**Maximum shift of a host atom and defect formation energy of point defects in crystals that contain scandium**

The table lists the maximum shift of a host atom and defect formation energy of 10 point defects in crystals that contain scandium. All values were calculated with MACE-MPA-0 in MACE 0.3.16.

\begin{tabular}{lrrrr}
\hline
crystal & crystal structure & defect & max. shift of a host atom (Å) & defect formation energy (eV) \\
\hline
ScBAs2 & Cm & O interstitial, cell of 37 atoms & 1.2 & -3.41 \\
La2LuScO6 & Pm & O vacancy (site 1 of 6), cell of 29 atoms & 0.3 & 5.11 \\
ScAlInN3 & P3m1 & In-on-Al antisite, cell of 24 atoms & 0.1 & 3.15 \\
YSc2In2N5 & Cm & N vacancy (next to 3 In and 3 Sc), cell of 29 atoms & 0.2 & 1.93 \\
Sc8Se & P-62m & Sc interstitial, cell of 28 atoms & 0.6 & 2.64 \\
ScNi2 & cubic Laves & N interstitial, cell of 25 atoms & 0.5 & 0.04 \\
ScVSi2S2 & P4mm & Si-on-V antisite, cell of 24 atoms & 0.1 & 2.27 \\
Sc2AlInO6 & R3 & O interstitial, cell of 41 atoms & 0.8 & 1.55 \\
Sc2AlN3 & Cmcm & O interstitial, cell of 25 atoms & 2.6 & -1.41 \\
ScTaO4 & P2/c & Ta-on-Sc antisite, cell of 24 atoms & 0.1 & 3.48 \\
\hline
\end{tabular}

- Ordering the crystals by rising defect formation energy puts them roughly in order of falling maximum shift of a host atom.
- The O vacancy in La2LuScO6 and the Si-on-V antisite in ScVSi2S2 go against this. The O vacancy in La2LuScO6 has the higher defect formation energy (5.11 eV against 2.27 eV), yet its maximum shift of a host atom is larger (0.3 Å against 0.1 Å).
- Another exception is the Sc interstitial in Sc8Se compared with the N vacancy in YSc2In2N5. Its defect formation energy is higher, 2.64 eV against 1.93 eV. Its maximum shift of a host atom, at 0.6 Å, is nonetheless larger than that of the N vacancy in YSc2In2N5, at 0.2 Å.
- Crystals that contain aluminium (3 of them) average 1.2 Å in maximum shift of a host atom, against 0.4 Å for the remainder.